This table contains 10 crystals that contain tungsten together with their Poisson's ratio, volume per atom and transverse speed of sound. None of the values were taken from elsewhere, since I calculated all of them with r2SCAN in the unnamed plane-wave code.

| crystal | structure | Poisson's ratio | volume per atom (Å³) | transverse speed of sound (km/s) |
|---|---|---|---|---|
| W2PN3 | Cm | 0.2628 | 11.008 | 3.9 |
| ZnWO3 | C2/m | 0.3704 | 11.290 | 2.4 |
| Nb2W2C3 | I4/mmm | 0.2617 | 11.979 | 3.8 |
| NbWC | Pmn2_1 | 0.2738 | 13.124 | 3.6 |
| NbWSi3Ge | P4mm | 0.1712 | 14.373 | 4.4 |
| Ti2CoW | P4/mmm | 0.3222 | 14.637 | 2.7 |
| BaCaW2O8 | I-4 | 0.3219 | 14.950 | 2.1 |
| WGe2 | I4/mmm | 0.1789 | 15.057 | 3.6 |
| Nb3W | P4/mmm | 0.4214 | 17.356 | 1.7 |
| CsLiWO4 | F-43m | 0.3292 | 21.479 | 1.8 |

I found the largest volume per atom for CsLiWO4, at 21.479 Å³, while the smallest belongs to W2PN3, at 11.008 Å³. In general I found that a larger volume per atom goes together with a lower transverse speed of sound, but not in every case. I noticed at least one case that does not fit. With 14.373 Å³, the volume per atom of NbWSi3Ge is larger than the 11.290 Å³ of ZnWO3, but the transverse speed of sound of NbWSi3Ge is higher, at 4.4 km/s against 2.4 km/s.